The table below lists 6 films with (010) faces with their net spin moment per atom and density of states near the Fermi level. All values were calculated with PBE in FLEUR.

| crystal | crystal structure | film | net moment per atom (μB) | DOS within 0.2 eV of the Fermi level (states/eV per atom) |
|---|---|---|---|---|
| Ti2CuSi(010) | – | 7 Å, Cu at the surface | 0.1 | 1.107 |
| FeCo(010) | P2_1/m | 8.0 Å | 2.3 | 0.943 |
| MnReW2(010) | – | 9 Å, Mn at the surface | 0.7 | 0.971 |
| Nb5V2Mn3(010) | – | 11 Å, V at the surface | 0.1 | 1.111 |
| Nb5Mn3Fe2(010) | – | 11 Å, Fe at the surface | 0.4 | 1.031 |
| NbMn(010) | – | 11 Å, Mn at the surface | 0.4 | 0.999 |

Averaged over the 3 crystals that contain niobium, the net spin moment per atom is 0.3 μB, compared with 1.0 μB for the rest. If you compare pairs of crystals, the one with the larger net spin moment per atom mostly has the lower density of states near the Fermi level.